Calculated layer spacing, interlayer binding energy and mean nearest-neighbour distance of sheets that contain gallium

The table lists the layer spacing, interlayer binding energy and mean nearest-neighbour distance of 6 sheets that contain gallium, calculated with PET-OMAD-S+D3(BJ) in UPET 0.3.1.

<table>
<tr><th>crystal</th><th>form</th><th>layer spacing (Å)</th><th>binding energy of the two layers (J/m²)</th><th>mean nearest-neighbour distance (Å)</th></tr>
<tr><td>GaInSe2</td><td>turned 180°, Se over Se</td><td>8.59</td><td>0.333</td><td>2.54</td></tr>
<tr><td>GaSe</td><td>turned 180°, Se over a hollow</td><td>7.66</td><td>0.478</td><td>2.43</td></tr>
<tr><td>GaInTeSe</td><td>parallel, Se over Ga</td><td>8.04</td><td>0.502</td><td>2.61</td></tr>
<tr><td>GaInS2</td><td>turned 180°, S over In</td><td>7.72</td><td>0.435</td><td>2.42</td></tr>
<tr><td>GaS</td><td>parallel, S over S</td><td>8.07</td><td>0.299</td><td>2.32</td></tr>
<tr><td>GaInTe2</td><td>parallel, Te over a hollow</td><td>8.24</td><td>0.497</td><td>2.66</td></tr>
</table>

Of the crystals listed, GaInTeSe has the highest interlayer binding energy (0.502 J/m²) and GaS the lowest (0.299 J/m²). The table shows a tendency for the mean nearest-neighbour distance to rise with the interlayer binding energy. GaSe departs from this tendency: its interlayer binding energy is higher than that of GaInSe2 (0.478 J/m² against 0.333 J/m²), yet its mean nearest-neighbour distance is smaller (2.43 Å against 2.54 Å).